Band gap and formation energy of crystals of three elements

Using GPAW at the PBE+D3(BJ) level, we obtain the band gap and formation energy for 11 crystals of three elements. The table below summarizes them. Unlike the other columns, the mean atomic mass requires no calculation, since the formula determines it. Band gaps calculated with PBE+D3(BJ) are usually smaller than measured ones.

\begin{tabular}{lrrrr}
\hline
crystal & structure & band gap (eV) & mean atomic mass (u) & formation energy (eV/atom) \\
\hline
AlBiO3 & R-3 & 2.891 & 57 & -2.09 \\
CaSnO2 & P4mm & 1.444 & 48 & -2.03 \\
LaTaCl8 & P2 & 2.089 & 60 & -1.81 \\
ScSbI6 & R3 & 2.113 & 116 & -1.15 \\
TiMoS4 & P-3m1 & 0.000 & 45 & -1.13 \\
VSeS & P6\_3mc & 0.000 & 54 & -0.85 \\
TaMoSe4 & P-6m2 & 0.000 & 99 & -0.74 \\
WMoSe4 & C2/m & 0.788 & 99 & -0.62 \\
Cd2SeS & R3m & 0.698 & 84 & -0.62 \\
VPt2Se6 & C2/m & 0.000 & 102 & -0.41 \\
Pt3Se4S2 & C2/m & 0.000 & 107 & -0.39 \\
\hline
\end{tabular}

The table shows a general tendency for the formation energy to drop as the band gap grows. Compare WMoSe4 with TiMoS4. The band gap of WMoSe4 is larger (0.788 eV against 0.000 eV), while its formation energy is higher (-0.62 eV/atom against -1.13 eV/atom).